## Calculated estimated Vickers hardness, transverse speed of sound and lattice parameter a for a set of crystals of space group Pmm2 that contain phosphorus

The table lists estimated Vickers hardness, transverse speed of sound and lattice parameter a for 11 crystals of space group Pmm2 that contain phosphorus, calculated at the PET-OMat-S level with UPET.

```
crystal      estimated Vickers hardness (GPa)  transverse speed of sound (km/s)   a (Å)
In6Sb5P                                  3.00                             1.937  4.6138
In4Sb3P                                  3.17                             1.998  4.5690
In4SbAs2P                                3.73                             2.180  4.4144
In4SbP2N                                 4.14                             2.258  4.0765
Ga6Sb5P                                  4.55                             2.414  4.3154
AlIn5As4P2                               4.41                             2.450  4.2554
AlIn3SbAsP2                              4.32                             2.475  4.3080
Ga2In2As3P                               4.71                             2.493  4.1639
Al6Sb5P                                  4.54                             2.775  4.3176
Al5InAs4P2                               5.88                             3.287  4.0433
Al5GaAsP5                                6.94                             4.035  3.9206
```

In6Sb5P has the largest lattice parameter a (4.6138 Å), Al5GaAsP5 the smallest (3.9206 Å). Crystals with a higher estimated Vickers hardness mostly have a smaller lattice parameter a. One departure: Ga6Sb5P exceeds In4SbP2N in estimated Vickers hardness (4.55 GPa against 4.14 GPa), while its lattice parameter a of 4.3154 Å is larger than the 4.0765 Å of In4SbP2N. Al6Sb5P and AlIn3SbAsP2 also deviate, since Al6Sb5P has the higher estimated Vickers hardness (4.54 GPa vs. 4.32 GPa) but the larger lattice parameter a (4.3176 Å vs. 4.3080 Å). Averaged over the 7 crystals that contain antimony, the lattice parameter a is 4.3735 Å. The remaining crystals average 4.0958 Å.